# Crystals of the CsCl type: calculated density, lattice parameter a and formation energy

This table gathers calculated values of density, lattice parameter a and formation energy for 9 crystals of the CsCl type. The calculations used PET-OMAD-S and were run in UPET 0.3.1. The mean atomic mass is not a calculated result but follows directly from the formula.

| crystal | density (g/cm³) | a (Å) | formation energy (eV/atom) | mean atomic mass (u) |
|---|---|---|---|---|
| LaMg | 4.511 | 3.92 | −0.1377 | 82 |
| SbAs | 7.453 | 3.53 | 0.2665 | 98 |
| SnSb | 7.669 | 3.73 | 0.0663 | 120 |
| LaAg | 7.674 | 3.77 | −0.3394 | 123 |
| SnPb | 9.677 | 3.82 | 0.0334 | 163 |
| LaAu | 10.766 | 3.73 | −0.8484 | 168 |
| HfCu | 12.291 | 3.20 | −0.1085 | 121 |
| PtSi | 13.032 | 3.05 | −0.3013 | 112 |
| TiPt | 13.062 | 3.14 | −0.7617 | 121 |

As a general tendency, the density is lower in crystals whose lattice parameter a is larger. Compare SnPb and SbAs: the lattice parameter a is larger for SnPb (3.82 Å against 3.53 Å), while the density of SnPb is higher (9.677 g/cm³ against 7.453 g/cm³). For the 3 crystals that contain lanthanum, the density averages 7.650 g/cm³. The other crystals average 10.531 g/cm³.